# Crystals that contain lithium, with calculated minimum optical phonon frequency and refractive index

Below are 9 crystals that contain lithium. For each, the table gives minimum optical phonon frequency and refractive index as calculated with PBE in VASP 6.6.1.

| crystal | min. optical phonon at Γ (cm⁻¹) | long-wavelength refractive index |
|---|---|---|
| LiPF6 (R-3) | 65.6 | 1.37 |
| LiAsF6 (R-3) | 71.2 | 1.41 |
| LiCl (wurtzite) | 74.2 | 1.57 |
| Li4H3IO3 (P2_1/m) | 43.4 | 1.61 |
| Li2NbPO6 (R3) | 177.1 | 2.04 |
| LiInO2 (I4_1/amd) | 117.3 | 2.10 |
| LiLaSO (P4/nmm) | 74.8 | 2.27 |
| Li2ZrN2 (P-3m1) | 191.0 | 2.76 |
| LiMgAs (half-Heusler) | 240.1 | 2.82 |

The minimum optical phonon frequency of LiMgAs is 240.1 cm⁻¹, the highest here. The minimum optical phonon frequency of Li4H3IO3 is 43.4 cm⁻¹, the lowest here. There is a tendency here. Crystals with a higher refractive index usually have a higher minimum optical phonon frequency. Li4H3IO3 goes against this: its refractive index is higher than that of LiAsF6 (1.61 against 1.41), yet its minimum optical phonon frequency is lower (43.4 cm⁻¹ against 71.2 cm⁻¹). LiLaSO and Li2NbPO6 do not follow the trend either. The refractive index of LiLaSO (2.27) is higher than that of Li2NbPO6 (2.04), but the minimum optical phonon frequency of LiLaSO (74.8 cm⁻¹) is lower than the minimum optical phonon frequency of Li2NbPO6 (177.1 cm⁻¹).